**Table of minimum direct gaps for crystals that contain caesium**

For 12 crystals that contain caesium, the table gives the minimum direct gaps as calculated with optB88-vdW. The calculations were run in SIESTA. Before these calculations, the structures had been relaxed with a different method, PBEsol. The mean atomic mass is taken from the formula of each crystal and does not come from the calculations.

\begin{tabular}{lrr}
\hline
crystal & mean atomic mass (u) & minimum direct gap (eV) \\
\hline
CsPbBr3 (Pnma) & 116.0 & 2.942 \\
CsSnI2Cl (Pmmm) & 108.2 & 1.789 \\
CsLuCl4 (R-3m) & 74.9 & 4.709 \\
Cs2LiBiCl6 (Fm-3m) & 69.4 & 3.941 \\
CsLaCl4 (R-3m) & 68.9 & 4.163 \\
CsInCl4 (R-3m) & 64.9 & 2.083 \\
Cs2LiLaCl6 (Fm-3m) & 62.4 & 4.673 \\
Cs2LiInCl6 (Fm-3m) & 60.0 & 2.773 \\
CsLiTa2O6 (Fm-3m) & 59.8 & 2.042 \\
Cs2LiYCl6 (Fm-3m) & 57.4 & 4.823 \\
CsScCl4 (R-3m) & 53.3 & 2.952 \\
CsRbCu2O4 (Amm2) & 51.2 & 1.206 \\
\hline
\end{tabular}

Of the crystals in the table, Cs2LiYCl6 has the largest minimum direct gap, at 4.823 eV, and CsRbCu2O4 has the smallest, at 1.206 eV. In this table, the minimum direct gap and the mean atomic mass show no clear relation to each other. The crystals CsPbBr3 and CsScCl4 have nearly the same minimum direct gap, 2.942 eV and 2.952 eV, but clearly different values of the mean atomic mass, 116.0 u and 53.3 u.